### Table of maximum shift of a host atom and outward shift of the neighbours for point defects in crystals that contain aluminium

The table lists the maximum shift of a host atom and outward shift of the neighbours of 7 point defects in crystals that contain aluminium. All values were calculated with PET-MAD-S 1.6 in UPET 0.3.1.

| crystal | crystal structure | defect | max. shift of a host atom (Å) | mean outward shift of neighbours (Å) |
|---|---|---|---|---|
| GaAlSb2 | P3m1 | Ga vacancy, cell of 35 atoms | 0.262 | −0.25 |
| Al2Cd | I4/mmm | Cd vacancy, cell of 26 atoms | 0.217 | −0.07 |
| AlGa3In4N8 | P3m1 | N vacancy (site 4 of 8), cell of 47 atoms | 0.246 | −0.06 |
| AlGaInN3 | P3m1 | Al-on-Ga antisite (site 2 of 2), cell of 36 atoms | 0.055 | −0.05 |
| Al3In3As2N4 | P3m1 | N vacancy (site 3 of 4), cell of 35 atoms | 0.100 | −0.05 |
| Al | P6_3/mmc | Al vacancy (site 2 of 2), cell of 35 atoms | 0.048 | −0.03 |
| AlRhRu | I4mm | Ru vacancy, cell of 26 atoms | 0.146 | 0.00 |

Of all crystals in the table, the Ru vacancy in AlRhRu has the largest outward shift of the neighbours, at 0.00 Å. The smallest outward shift of the neighbours belongs to the Ga vacancy in GaAlSb2, at −0.25 Å. Most crystals with a larger maximum shift of a host atom have a smaller outward shift of the neighbours. The rule is not strict. The Ru vacancy in AlRhRu does not fit the pattern when set beside the Al-on-Ga antisite in AlGaInN3. Its maximum shift of a host atom is larger (0.146 Å against 0.055 Å). Its outward shift of the neighbours is larger (0.00 Å against −0.05 Å).